Calculated values of mean nearest-neighbour distance, layer spacing and band gap are given for 8 sheets that contain gallium. All calculations were carried out in the unnamed plane-wave code at the r2SCAN+D3(BJ)-ATM level.

| crystal | form | mean nearest-neighbour distance (Å) | layer spacing (Å) | band gap (eV) |
|---|---|---|---|---|
| GaInTe2 | 3 layers | 2.68 | 8.7985 | 0.928 |
| Al2GaInTeSe3 | 4 layers | 2.49 | 8.4391 | 1.231 |
| Ga2TeSe | 2 layers | 2.50 | 8.3201 | 1.373 |
| GaInTeS | turned 180°, S over Ga | 2.59 | 8.3699 | 1.437 |
| GaSe | 3 layers | 2.44 | 8.0999 | 1.858 |
| GaS | 4 layers | 2.33 | 7.8109 | 2.109 |
| GaTeCl | 2 layers | 2.33 | 7.2952 | 2.637 |
| Li3AlGa2S6 | 3 layers | 2.32 | 5.1451 | 2.657 |

Of the crystals listed, Li3AlGa2S6 has the largest band gap, 2.657 eV, and GaInTe2 has the smallest band gap, 0.928 eV. The band gaps roughly run against the layer spacings, with the smaller band gaps found mostly among the crystals of larger layer spacing. Compare GaInTeS and Ga2TeSe: the layer spacing is larger for GaInTeS (8.3699 Å against 8.3201 Å), whereas the band gap of GaInTeS is larger (1.437 eV against 1.373 eV). This does not follow the tendency. The 3 crystals that contain indium have a mean band gap of 1.199 eV, against 2.127 eV for the rest.